Calculated density and mean nearest-neighbour distance for crystals that contain lead

Using GPAW 26.7.0 with r2SCAN, the density and mean nearest-neighbour distance were calculated for 15 crystals that contain lead. The table shows the results. One column is not a calculated result: the mean atomic mass, which is fixed by the formula.

```
crystal      structure  density (g/cm³)  mean nearest-neighbour distance (Å)  mean atomic mass (u)
BaPbPI            Pmm2            4.323                                 2.98                   126
ZnCu2PbSe4       I-42m            6.207                                 2.46                    89
Zr2HfPb3Se9       P3m1            6.274                                 2.65                   113
MgPb         NiAs type            6.918                                 3.04                   116
LiPb             Fd-3m            7.030                                 3.20                   107
ZrSn2PbO6        Fm-3m            7.220                                 2.24                    63
SiPbO4          I4_1md            7.603                                 1.82                    50
ZrTiPb2O6         I4mm            7.931                                 2.04                    65
Pb3Te2Se         P-3m1            8.062                                 3.18                   159
BaSn2PbO6       P4/mmm            8.169                                 2.21                    68
TiPbN2          P4/nmm            8.174                                 2.05                    71
Zr10AlSnPb6      P-31m            9.403                                 2.92                   128
V3Pb             Pm-3n            9.529                                 2.58                    90
HfSnPb2O6         P4mm            9.604                                 2.14                    81
PbO2              Pa-3           10.340                                 2.19                    80
```

For the mean nearest-neighbour distance, the extremes are LiPb at 3.20 Å and SiPbO4 at 1.82 Å. In most cases, a crystal with a larger mean nearest-neighbour distance also has a higher mean atomic mass.

Against this tendency, LiPb has a larger mean nearest-neighbour distance than Zr10AlSnPb6 (3.20 Å against 2.92 Å) and still a lower mean atomic mass (107 u against 128 u). Another case to look at is ZrSn2PbO6 compared with TiPbN2. Although ZrSn2PbO6 has the larger mean nearest-neighbour distance of the two, at 2.24 Å against 2.05 Å, its mean atomic mass is lower: 63 u for ZrSn2PbO6, 71 u for TiPbN2. Take LiPb (mean nearest-neighbour distance 3.20 Å, mean atomic mass 107 u) and Pb3Te2Se (mean nearest-neighbour distance 3.18 Å, mean atomic mass 159 u): nearly the same mean nearest-neighbour distance, but clearly different mean atomic mass.